The density of states near the Fermi level, work function and surface energy in this table were calculated for 9 films that contain tantalum with LDA. The calculations were run in VASP.

```
crystal          crystal structure    film  DOS within 0.2 eV of the Fermi level (states/eV per atom)  work function (eV)  surface energy (J/m²)
Ta2Ni(101)                  I4/mcm   5.6 Å                                                        1.1                 4.4                  3.104
TaSi2(0001)                 P6_222   8.7 Å                                                        0.7                 4.4                  2.665
TiTaAl4(100)                  P2/m  12.1 Å                                                        0.5                 4.3                  1.970
TiTaNbC3(11-20)               P3m1   7.7 Å                                                        0.4                 4.2                  3.862
TaMo4(110)                    I4/m  14.9 Å                                                        0.6                 4.1                  3.552
TiTaGe2(010)                  Amm2   6.0 Å                                                        0.9                 4.1                  1.921
Ta3Nb2(001)                   C2/m  15.4 Å                                                        1.1                 4.0                  2.693
Ta2Nb2BC(10-10)              P-3m1   8.1 Å                                                        0.8                 3.7                  3.518
TaNb2CN2(010)                 Immm   4.4 Å                                                        0.5                 3.6                  1.642
```

Averaged over the 4 crystals that contain niobium, the work function is 3.9 eV, compared with 4.3 eV for the rest. No clear connection between the work function and the surface energy can be seen among these crystals.